# Worked example: maximum zone-centre phonon frequency without LO shift, minimum optical phonon frequency, mean nearest-neighbour distance and formation energy of crystals of space group P4/mmm

Below are 15 crystals of space group P4/mmm. For each one the maximum zone-centre phonon frequency without LO shift, minimum optical phonon frequency, mean nearest-neighbour distance and formation energy were calculated with PET-OMat-S, using UPET 0.3.1.

| crystal | max. phonon at Γ, no LO shift (cm⁻¹) | min. optical phonon at Γ (cm⁻¹) | mean nearest-neighbour distance (Å) | formation energy (eV/atom) |
|---|---|---|---|---|
| InSnTe2 | 84.93 | 33.0 | 3.176 | −0.302 |
| SrAl2Ag | 250.09 | 82.3 | 2.953 | −0.076 |
| LuCd2Pt | 149.99 | 32.0 | 2.914 | −0.504 |
| HgPd | 148.24 | 112.8 | 2.894 | −0.165 |
| KLaZr2Se6 | 254.00 | −77.4 | 2.819 | −1.350 |
| TiGa | 257.38 | 188.9 | 2.811 | −0.475 |
| GaHgRe2 | 253.94 | 73.6 | 2.690 | 0.696 |
| NbInNi2 | 229.73 | 94.4 | 2.668 | −0.126 |
| Ga2Ag | 219.32 | 40.1 | 2.618 | −0.012 |
| TiAl5Cu | 335.65 | 141.0 | 2.578 | −0.230 |
| Mn2ZnNi | 236.56 | 152.3 | 2.545 | −0.013 |
| Co2Ni5Pt | 263.51 | 118.0 | 2.493 | −0.020 |
| CuIr2 | 294.12 | −75.6 | 2.470 | 0.823 |
| AlFeCo2 | 363.45 | 157.1 | 2.466 | −0.326 |
| Ti3Nb2MoN6 | 591.85 | −207.6 | 2.123 | −1.211 |

The formation energy and the mean nearest-neighbour distance show no clear relation in this table. Of all the crystals, CuIr2 has the highest formation energy. It is 0.823 eV/atom. At the other end stands KLaZr2Se6, with −1.350 eV/atom.

A minus sign in the frequency column marks an imaginary frequency. The table contains at least one such entry. This tells us that the structure is not stable in this form.